We use VASP 6.6.1 with PBE to calculate the Poisson's ratio, estimated Vickers hardness and maximum zone-centre phonon frequency without LO shift of 14 crystals that contain aluminium. The table shows the results.

```
crystal        structure  Poisson's ratio  estimated Vickers hardness (GPa)  max. phonon at Γ, no LO shift (cm⁻¹)
AlGa4P5              I-4             0.23                               7.6                                 418.3
AlP          zinc blende             0.26                               7.1                                 426.6
AlP             wurtzite             0.27                               6.9                                 425.4
AlGa4As5             R3m             0.23                               6.1                                 358.2
GaAlAs2            P-4m2             0.24                               6.1                                 357.9
Al4InAs2P3           R3m             0.26                               6.1                                 446.2
Al4SbAsP2           Pmm2             0.26                               6.0                                 387.9
AlGaIn2AsP3         Pmm2             0.26                               5.6                                 377.7
Al4SbAs3           P-43m             0.25                               5.5                                 375.6
AlGaInAs3           P3m1             0.26                               4.9                                 348.4
AlInAs2              R3m             0.27                               4.8                                 338.1
AlInSbP             Pmm2             0.27                               4.4                                 346.8
AlGa4Sb5           I-4m2             0.24                               4.3                                 318.2
AlIn3Sb3As           R3m             0.28                               3.2                                 287.4
```

The estimated Vickers hardness ranges from 3.2 GPa for AlIn3Sb3As up to 7.6 GPa for AlGa4P5. The maximum zone-centre phonon frequency without LO shift and the estimated Vickers hardness mostly rise together: a higher maximum zone-centre phonon frequency without LO shift usually comes with a higher estimated Vickers hardness. Compared with AlGa4P5, Al4InAs2P3 goes against the trend. It has a higher maximum zone-centre phonon frequency without LO shift, 446.2 cm⁻¹ instead of 418.3 cm⁻¹, and still its estimated Vickers hardness of 6.1 GPa is lower than the 7.6 GPa of AlGa4P5. Taking the 5 crystals that contain antimony as one group, we obtain a mean estimated Vickers hardness of 4.7 GPa. The other crystals give 6.1 GPa.